11 crystals that contain zirconium were calculated with PBE in VASP. The table gives their formation energy and density of states near the Fermi level.

| crystal | formation energy (eV/atom) | DOS within 0.2 eV of the Fermi level (states/eV per atom) |
|---|---|---|
| Zr2Hf2C3N (R-3m) | −1.21 | 0.17 |
| ZrHfN2 (P4/nmm) | −1.76 | 0.31 |
| ZrHf3N4 (C2/m) | −1.76 | 0.32 |
| Zr3HfN4 (I4/mmm) | −1.76 | 0.32 |
| ZrHf3N4 (Pm-3m) | −1.75 | 0.32 |
| SrZrSi2Ge2 (Imm2) | −0.29 | 0.34 |
| Zr2HfTiN4 (P4/mmm) | −1.72 | 0.40 |
| ZrHf3N2 (Amm2) | −1.26 | 0.44 |
| CsZr2P2 (I4/mmm) | −0.83 | 0.51 |
| Zr2TiWSi4 (Pm) | −0.63 | 0.58 |
| Lu2Zr3Al3 (Amm2) | −0.12 | 0.82 |

For the remaining entries the mean formation energy is −0.47 eV/atom, against −1.60 eV/atom for the 7 that contain hafnium. Where the formation energy is higher, the density of states near the Fermi level is usually higher too. The trend breaks for Zr2Hf2C3N and ZrHf3N4 (C2/m). Although the formation energy of Zr2Hf2C3N is higher, at −1.21 eV/atom against −1.76 eV/atom, its density of states near the Fermi level of 0.17 states/eV per atom is lower than the 0.32 states/eV per atom of ZrHf3N4 (C2/m). Whether every crystal here can actually be made is not settled by these calculations, and some are known only on paper.